## Defect formation energy, gap between filled and empty levels and maximum shift of a host atom across sulfur vacancies

For each of 10 sulfur vacancies, the table shows the defect formation energy, gap between filled and empty levels and maximum shift of a host atom. These are calculated values (r2SCAN, the unnamed code).

```
crystal	crystal structure	defect	defect formation energy (eV)	gap between filled and empty levels (eV)	max. shift of a host atom (Å)
Mg2Zn2SiGeS8	C2/m	S vacancy (next to 1 Mg, 1 Si and 2 Zn), cell of 27 atoms	1.6	0.0	1.7
Au2SnS3	Cc	S vacancy (site 1 of 3), cell of 35 atoms	1.3	1.1	0.6
SiS2	I-42d	S vacancy, cell of 23 atoms	1.4	3.1	0.5
GaInS2	–	S vacancy (next to 3 In), sheet, cell of 35 atoms	2.1	1.5	0.3
FeS2	Pnnm	S vacancy, cell of 23 atoms	2.4	0.3	0.2
KBiS2	R-3m	S vacancy, cell of 27 atoms	2.5	1.3	0.2
CaLa2S4	I-42d	S vacancy, cell of 27 atoms	4.6	0.3	0.2
TiS3	–	S vacancy (4-fold site), sheet, cell of 31 atoms	2.7	0.0	0.2
SnPbTeS	R3m	S vacancy, cell of 27 atoms	2.3	0.3	0.1
NbReMoS6	–	S vacancy (next to 1 Mo and 2 Re), sheet, cell of 26 atoms	2.9	0.4	0.1
```

As a rule, a higher defect formation energy comes with a smaller maximum shift of a host atom here, with some exceptions. The tendency does not hold for the S vacancy in CaLa2S4 and the S vacancy in SnPbTeS. With 4.6 eV, the S vacancy in CaLa2S4 has a higher defect formation energy than the S vacancy in SnPbTeS (2.3 eV), while its maximum shift of a host atom, 0.2 Å, is larger than that of the S vacancy in SnPbTeS (0.1 Å). The highest defect formation energy belongs to the S vacancy in CaLa2S4 (4.6 eV), the lowest defect formation energy to the S vacancy in Au2SnS3 (1.3 eV). These energies are for neutral defects, taking the pure elements as the source and sink of atoms.